For 16 films with (11-20) faces we have calculated the surface energy and mean nearest-neighbour distance with PET-OMAD-S, using UPET, and the results are collected in the following table.

```
crystal,crystal structure,film,surface energy (J/m²),mean nearest-neighbour distance (Å)
Ba2TlPCl2(11-20),P-6m2,6.7 Å,0.4,2.9699
Pb2TeS(11-20),R-3m,10.9 Å,0.5,2.8984
Ca2TeSe(11-20),R-3m,8.7 Å,0.7,2.8835
GeTe(11-20),R3m,10.4 Å,0.5,2.7407
InTlS2(11-20),P6_3/mmc,7.7 Å,0.3,2.6564
Al2GaSb3(11-20),P3m1,8.8 Å,0.6,2.6487
CuAuPdSn2(11-20),P3m1,6.7 Å,0.8,2.6340
In2SbP(11-20),R3m,6.6 Å,0.5,2.6088
CuIr(11-20),R-3m,6.7 Å,2.6,2.5366
GaInAsP(11-20),P3m1,6.2 Å,0.6,2.4078
Al4SbP3(11-20),R3m,4.0 Å,0.7,2.3417
HfC(11-20),P6_3mc,9.4 Å,2.0,2.1471
NbN(11-20),NiAs type,8.9 Å,2.5,2.1162
WMoN2(11-20),P-6m2,4.3 Å,2.3,2.0596
AlGaInN3(11-20),P3m1,4.9 Å,1.7,1.8888
MoSi3C4(11-20),P3m1,7.8 Å,2.4,1.8468
```

As a broad tendency, the crystals with the larger mean nearest-neighbour distance are those with the lower surface energy, but the tendency admits exceptions. The tendency does not hold for CuIr(11-20) and AlGaInN3(11-20). Here the crystal with the larger mean nearest-neighbour distance, CuIr(11-20) (2.5366 Å against 1.8888 Å), has the higher surface energy: 2.6 J/m² against 1.7 J/m². The same kind of exception appears when Ca2TeSe(11-20) is set beside In2SbP(11-20). Here Ca2TeSe(11-20) has the larger mean nearest-neighbour distance (2.8835 Å, compared with 2.6088 Å), and yet its surface energy is higher (0.7 J/m², compared with 0.5 J/m²). Among the 3 crystals that contain nitrogen, the mean surface energy is 2.2 J/m². The remaining crystals have a mean of 1.0 J/m².